# Point defects in crystals that contain tantalum: distance to the site's neighbours and change in volume per atom

This table lists the distance to the site's neighbours and change in volume per atom of 9 point defects in crystals that contain tantalum, calculated with PET-OMAD-S in UPET.

\begin{tabular}{lrrrr}
\hline
crystal & crystal structure & defect & mean distance to neighbours (Å) & change in volume (\%) \\
\hline
Ta2W2CN3 & P3m1 & P-doped, cell of 32 atoms & 2.32 & 2.85 \\
YTaC2 & R-3m & Hf-doped, cell of 28 atoms & 2.30 & 1.05 \\
Ta4W2CN5 & Pm & O-doped, cell of 24 atoms & 2.17 & 0.17 \\
Ta5Si3 & I4/mcm & 8.33\% Ge & 2.60 & 0.36 \\
Ta2NbN3 & P-6 & 16.7\% Zr & 2.10 & 1.05 \\
Ta3WMo3 & R3m & Nb-doped, −2.25\% biaxial strain in the (0001) plane, cell of 28 atoms & 2.93 & 0.00 \\
TaSiGe & P3\_212 & 16.7\% Al & 2.75 & 0.85 \\
TaSiC2 & P3m1 & 25\% In & 2.14 & 2.05 \\
Zr2TaSiC4 & P3m1 & P-doped, cell of 32 atoms & 1.93 & -0.32 \\
\hline
\end{tabular}

Within the present data, the change in volume per atom gives little indication of the distance to the site's neighbours. The change in volume per atom ranges from -0.32 % for P-doped Zr2TaSiC4 to 2.85 % for P-doped Ta2W2CN3.